### Crystals of space group I-42d: Poisson's ratio, maximum zone-centre phonon frequency without LO shift and formation energy

We now look at 10 crystals of space group I-42d. Their Poisson's ratio, maximum zone-centre phonon frequency without LO shift and formation energy, as given below, come from PET-MAD-S 1.6 calculations carried out in UPET.

```
crystal  Poisson's ratio  max. phonon at Γ, no LO shift (cm⁻¹)  formation energy (eV/atom)
YCuS2               0.44                                319.78                     −1.4177
NaGaS2              0.37                                371.35                     −1.1606
AgGaS2              0.36                                345.45                     −0.6591
NaAlTe2             0.35                                329.73                     −0.8545
LiGaSe2             0.29                                339.37                     −1.0626
LiGaS2              0.28                                377.45                     −1.2226
CdSiAs2             0.27                                380.42                     −0.1992
Ga2GeTe             0.27                                294.90                     −0.2475
ZnSnSb2             0.27                                203.77                     −0.1157
ZnSnAs2             0.26                                236.12                     −0.2605
```

Among these crystals, ZnSnSb2 has the highest formation energy, at −0.1157 eV/atom, and YCuS2 the lowest formation energy, at −1.4177 eV/atom. Crystals with a higher formation energy mostly have a lower Poisson's ratio, although this is a tendency rather than a strict rule.

Compare AgGaS2 with LiGaS2. Although the formation energy of AgGaS2 (−0.6591 eV/atom) is higher than that of LiGaS2 (−1.2226 eV/atom), the Poisson's ratio of AgGaS2 (0.36) is higher than that of LiGaS2 (0.28). If we separate out the 4 crystals that contain sulfur, their formation energy averages −1.1150 eV/atom. For the rest, the average is −0.4567 eV/atom.